Listed here are distance to the site's neighbours, substitution energy and density of states near the Fermi level for 7 silver-doped crystals. They were obtained from calculations with the unnamed code at the LDA level.

| crystal | crystal structure | defect | mean distance to neighbours (Å) | substitution energy (eV) | DOS within 0.4 eV of the Fermi level (states/eV per atom) |
|---|---|---|---|---|---|
| MnFeNiPt | P4mm | Ag-doped, cell of 32 atoms | 2.6300 | 0.7 | 0.997 |
| Co3Pd | Pmm2 | Ag-doped, cell of 32 atoms | 2.5513 | 1.0 | 0.948 |
| MgSc4Al2Cd | R-3m | Ag-doped, cell of 32 atoms | 2.8911 | -0.2 | 0.731 |
| AuSb2 | Pa-3 | Ag-doped, cell of 24 atoms | 2.7498 | 0.5 | 0.400 |
| TiCoNiSi6 | I4mm | Ag-doped, cell of 36 atoms | 2.4836 | 3.0 | 0.304 |
| Na2Au | I4/mcm | Ag-doped, cell of 24 atoms | 3.3317 | 0.4 | 0.284 |
| AlCu | C2/m | Ag-doped, cell of 30 atoms | 2.6206 | 0.6 | 0.185 |

The distance to the site's neighbours and the substitution energy broadly move in opposite directions: a larger distance to the site's neighbours usually comes with a lower substitution energy. A counterexample is Ag-doped MnFeNiPt against Ag-doped AlCu: its distance to the site's neighbours is larger (2.6300 Å against 2.6206 Å), but its substitution energy of 0.7 eV is higher than the 0.6 eV of Ag-doped AlCu. The defects are neutral. Their energies refer to atoms exchanged with the pure elements.